Computed mean nearest-neighbour distance and refractive index for crystals of space group Cm that contain oxygen

The values in the table below are the mean nearest-neighbour distance and refractive index of 7 crystals of space group Cm that contain oxygen, calculated with r2SCAN using the unnamed code.

| crystal | mean nearest-neighbour distance (Å) | long-wavelength refractive index |
|---|---|---|
| ScInO3 | 2.061 | 2.070 |
| NbAl2SbO8 | 1.855 | 1.914 |
| Ga2SiGeO7 | 1.710 | 1.822 |
| LuY3O6 | 2.243 | 2.034 |
| La2C2SO | 2.126 | 2.196 |
| YAl2InO6 | 1.941 | 1.923 |
| Sc2TiSnO7 | 1.908 | 1.971 |

Of all the crystals in the table, LuY3O6 has the largest mean nearest-neighbour distance, at 2.243 Å, while Ga2SiGeO7 has the smallest, at 1.710 Å. The refractive index follows the mean nearest-neighbour distance fairly well, in the sense that crystals whose mean nearest-neighbour distance is larger mostly have a higher refractive index too. LuY3O6 and ScInO3 go against the trend. With a mean nearest-neighbour distance of 2.243 Å, LuY3O6 lies above ScInO3 at 2.061 Å, while its refractive index is lower, at 2.034 against 2.070.